Computed distance to the site's neighbours and maximum atomic spin moment for point defects in crystals that contain nitrogen

Here we have 9 point defects in crystals that contain nitrogen, and for each one the table lists the distance to the site's neighbours and maximum atomic spin moment, all calculated with PBE in VASP.

\begin{tabular}{lrrrr}
\hline
crystal & crystal structure & defect & mean distance to neighbours (Å) & max. spin moment of an atom (μB) \\
\hline
GaN & zinc blende & Eu-doped, cell of 32 atoms & 2.246 & 6.1 \\
Ti5CN4 & I4/m & 20\% Mn & 2.141 & 3.0 \\
Mn3SnN & R-3m & P-doped, cell of 30 atoms & 2.243 & 2.7 \\
Li3FeN2 & Ibam & Ag-doped, cell of 24 atoms & 2.408 & 1.2 \\
HfNCl & – & V-doped, sheet, cell of 24 atoms & 1.963 & 1.0 \\
Ge3N4 & I-43d & C-doped, cell of 28 atoms & 1.917 & 0.4 \\
ScAlN2 & P3m1 & O-doped, cell of 36 atoms & 2.104 & 0.1 \\
SiGe5N8 & I-4 & 20\% Ga & 1.895 & 0.1 \\
Al5GaN6 & R3 & Mg-doped, cell of 48 atoms & 2.047 & 0.1 \\
\hline
\end{tabular}

Nothing in the table has a distance to the site's neighbours above that of Ag-doped Li3FeN2, 2.408 Å, or below that of SiGe5N8 with 20% Ga, 1.895 Å. Broadly, crystals with a larger distance to the site's neighbours also have a larger maximum atomic spin moment, though not every pair follows this. Not every pair fits. With 2.408 Å, Ag-doped Li3FeN2 has a larger distance to the site's neighbours than Ti5CN4 with 20% Mn (2.141 Å), and still its maximum atomic spin moment of 1.2 μB is smaller than that of Ti5CN4 with 20% Mn, 3.0 μB. Look at Eu-doped GaN and P-doped Mn3SnN. Their distance to the site's neighbours is nearly the same (2.246 Å, 2.243 Å), but the maximum atomic spin moment is not: 6.1 μB for Eu-doped GaN, 2.7 μB for P-doped Mn3SnN.